**Computed densities of states near the Fermi level across crystals that contain oxygen**

For 19 crystals that contain oxygen, the densities of states near the Fermi level were calculated with PBE using SIESTA, and the results are given below. A prior relaxation with r2SCAN provided the crystal structures for these calculations. The column for mean atomic mass is derived from the formula alone. It is not clear from calculations of this kind whether all of these crystals can be made. Some are known only on paper.

| crystal | structure | DOS within 0.2 eV of the Fermi level (states/eV per atom) | mean atomic mass (u) |
|---|---|---|---|
| Ba2TaBiO6 | P4/mmm | 0.089 | 76.1 |
| BaCaNb2O6 | P4/mmm | 0.241 | 45.9 |
| SrGeCO | P3m1 | 0.941 | 47.1 |
| AlSn2BiO6 | Fm-3m | 0.044 | 56.9 |
| SrCaZrNbO6 | F-43m | 0.208 | 40.8 |
| Ba2TiNbO6 | P4/mmm | 0.224 | 51.1 |
| SrAl2PbO6 | P4/mmm | 0.562 | 44.5 |
| NbWCO | Pmma | 0.516 | 76.2 |
| La2AlBiO6 | P4/mmm | 0.295 | 61.0 |
| Ba2VInO6 | P4/mmm | 0.102 | 53.6 |
| NbWO4 | I-4m2 | 0.239 | 56.8 |
| Li2NbBiO6 | P4/m | 0.043 | 41.2 |
| In2CdGeO6 | P-6m2 | 0.077 | 51.1 |
| YTiO3 | cubic perovskite | 0.377 | 37.0 |
| SrNb2PbO6 | P4/mmm | 0.307 | 57.7 |
| ZrNbPb2O6 | Fm-3m | 0.381 | 69.5 |
| BaYCu2O5 | P4/mmm | 0.451 | 48.1 |
| BaGeCO | P3m1 | 0.878 | 59.5 |
| SrCaNb2O6 | P4/mmm | 0.238 | 41.0 |

Of all entries, SrGeCO has the highest density of states near the Fermi level, 0.941 states/eV per atom, and Li2NbBiO6 the lowest, 0.043 states/eV per atom. In this table, mean atomic mass and density of states near the Fermi level show no clear relation.